## Crystals of three elements and their transverse speed of sound, Poisson's ratio and Young's modulus

The following table contains calculated values: the transverse speed of sound, Poisson's ratio and Young's modulus of 11 crystals of three elements, obtained with MACE-MPA-0 in MACE.

| crystal | structure | transverse speed of sound (km/s) | Poisson's ratio | Young's modulus (GPa) |
|---|---|---|---|---|
| PtRhPb4 | Cmme | 1.24 | 0.370 | 55.85 |
| In4Ni3Pt | R3 | 1.61 | 0.383 | 73.47 |
| NiCu4Sn | C2 | 2.11 | 0.358 | 107.86 |
| FeCo3Pt4 | P-4m2 | 2.47 | 0.325 | 249.20 |
| BaSr2O3 | Cmcm | 2.61 | 0.281 | 92.05 |
| Co3NiGe2 | Pm | 2.85 | 0.332 | 195.64 |
| Fe2Ni9Pt | P4/mmm | 3.12 | 0.301 | 253.11 |
| W4MoC5 | Cm | 4.01 | 0.286 | 598.05 |
| Nb2NiSi2 | Immm | 4.28 | 0.252 | 323.15 |
| Sc3AlN4 | P-6m2 | 4.46 | 0.310 | 186.49 |
| NbSi4C5 | R3m | 5.16 | 0.275 | 263.18 |

On the whole, the crystals with the higher transverse speed of sound are those with the lower Poisson's ratio. An exception is Sc3AlN4. Its transverse speed of sound of 4.46 km/s exceeds the 2.61 km/s of BaSr2O3, but its Poisson's ratio, 0.310, is higher than that of BaSr2O3, 0.281.